**A survey of crystals of three elements by calculated longitudinal speed of sound and volume per atom**

Listed below are 11 crystals of three elements, each with its longitudinal speed of sound and volume per atom as calculated with SevenNet-l3i5 in SevenNet 0.13.0.

```
crystal,structure,longitudinal speed of sound (km/s),volume per atom (Å³)
InCuAu,Cmcm,3.1,17.53
Ca2AuO3,C2/m,4.6,14.40
TiCoSi4,Amm2,6.3,13.33
K2WCl6,Fm-3m,2.3,28.36
AlGaAu,half-Heusler,3.4,19.21
NaEuTl2,P4/mmm,2.1,29.88
YAl3F12,Im-3m,7.6,14.27
Cs2Pb3Bi,R-3m,2.1,39.80
TaSiC2,P6_3mc,5.9,12.39
Ni2SiGe,Pmc2_1,5.7,12.81
Ga2CdO4,Cc,4.2,13.97
```

- The 3 crystals that contain silicon have a mean longitudinal speed of sound of 6.0 km/s, the others one of 3.7 km/s.
- Crystals with a higher longitudinal speed of sound mostly have a smaller volume per atom.
- One exception is YAl3F12: its longitudinal speed of sound is higher than that of Ni2SiGe (7.6 km/s against 5.7 km/s), yet its volume per atom, 14.27 Å³, is larger than that of Ni2SiGe, 12.81 Å³.